## Crystals that contain cadmium compared by densities of states near the Fermi level

Take 6 crystals that contain cadmium. Their densities of states near the Fermi level were worked out with PBEsol+SOC in FLEUR, and that is what the table shows. All crystal structures had been relaxed with PBEsol before these calculations were run. The mean atomic mass is just the formula worked out, not something the calculations produce.

| crystal | structure | DOS within 0.2 eV of the Fermi level (states/eV per atom) | mean atomic mass (u) |
|---|---|---|---|
| LiCd | Fd-3m | 0.32 | 60 |
| CdTe | rock salt | 0.45 | 120 |
| CdCu | CsCl type | 0.26 | 88 |
| CdAg2Au | P-3m1 | 0.29 | 131 |
| LiCdPtSn | F-43m | 0.26 | 108 |
| Cd4TeSeS2 | Pmmm | 0.17 | 90 |

CdTe comes out with the highest density of states near the Fermi level in the table, 0.45 states/eV per atom, while Cd4TeSeS2 has the lowest, 0.17 states/eV per atom. Sorting by density of states near the Fermi level leaves the mean atomic masses scattered, so for this set there is no clear link between them.